Listed below are 10 gallium-doped crystals that contain carbon with their distance to the site's neighbours and change in volume per atom, as obtained from HSE06 calculations in the unnamed code.

| crystal | crystal structure | defect | mean distance to neighbours (Å) | change in volume (%) |
|---|---|---|---|---|
| Ti5Al2C3 | R-3m | Ga-doped, cell of 40 atoms | 2.9607 | -0.2 |
| Ti3AlC | Pm-3m | Ga-doped, cell of 40 atoms | 2.9215 | -0.2 |
| Si6GeC | R3m | Ga-doped, cell of 32 atoms | 2.2988 | -0.2 |
| TaC | rock salt | Ga-doped, cell of 54 atoms | 2.2081 | -0.2 |
| B13C2 | R-3m | Ga-doped, cell of 60 atoms | 2.1162 | 2.2 |
| ZnCN2 | I-42d | Ga-doped, cell of 48 atoms | 2.1048 | -0.3 |
| WSi4C5 | R3m | Ga-doped, cell of 40 atoms | 2.0132 | 1.0 |
| SrB2C2 | I4/mcm | Ga-doped, cell of 40 atoms | 1.8400 | 3.2 |
| CN | Pnnm | Ga-doped, cell of 64 atoms | 1.7780 | 3.4 |
| Y2C3N6 | C2/m | Ga-doped, cell of 33 atoms | 1.7230 | 2.2 |

The largest distance to the site's neighbours in the table is found for Ga-doped Ti5Al2C3 (2.9607 Å), the smallest for Ga-doped Y2C3N6 (1.7230 Å). For most crystals in the table, a larger distance to the site's neighbours is accompanied by a smaller change in volume per atom. Against this tendency, the change in volume per atom of Ga-doped Ti5Al2C3 (-0.2 %) is larger than that of Ga-doped ZnCN2 (-0.3 %), even though the distance to the site's neighbours of Ga-doped Ti5Al2C3 (2.9607 Å) is larger than that of Ga-doped ZnCN2 (2.1048 Å). When the table is divided into the 3 crystals that contain nitrogen and the rest, mean values of the distance to the site's neighbours of 1.8686 Å and 2.3369 Å are found.